## Table of minimum direct gap, electron affinity and ionisation energy for sheets that contain selenium

Below are the minimum direct gap, electron affinity and ionisation energy for 14 sheets that contain selenium. All values were calculated with PBEsol+D3(BJ) using GPAW. Structures were not relaxed with the method used here but earlier, with PBE+D3(BJ).

```
crystal                          form  minimum direct gap (eV)  electron affinity (eV)  ionisation energy (eV)
GeAsSe                       2 layers                     1.69                     3.8                     5.4
GaSe                         2 layers                     1.49                     3.8                     5.3
Ga2SeS                       4 layers                     1.38                     4.1                     5.5
Ga4TeSe3                     2 layers                     1.26                     4.1                     5.2
InSe          turned 180°, Se over Se                     1.20                     4.4                     5.6
Bi2Sb4Te3Se6             single layer                     1.10                     4.5                     5.4
BiSb3Te5Se               single layer                     0.99                     4.2                     4.9
Bi2Se2S          parallel, Se over Se                     0.79                     4.9                     5.6
SnSe2                        5 layers                     0.78                     5.4                     5.8
Bi2TeSe2                     3 layers                     0.62                     4.7                     5.3
BiSbSe3                      2 layers                     0.42                     4.9                     5.2
GeSnSe4                  single layer                     0.32                     5.4                     5.6
Sb2Se3                       2 layers                     0.30                     5.0                     5.2
GeSn2Se6                     2 layers                     0.18                     5.6                     5.8
```

GeAsSe has the largest minimum direct gap in the table, 1.69 eV, and GeSn2Se6 the smallest, 0.18 eV. A larger minimum direct gap mostly goes with a smaller electron affinity in this table. Against this tendency, SnSe2 has a larger minimum direct gap than BiSbSe3 (0.78 eV against 0.42 eV) and still a larger electron affinity (5.4 eV against 4.9 eV). Splitting the table, the 3 crystals that contain gallium give a mean minimum direct gap of 1.38 eV and the remaining ones 0.76 eV.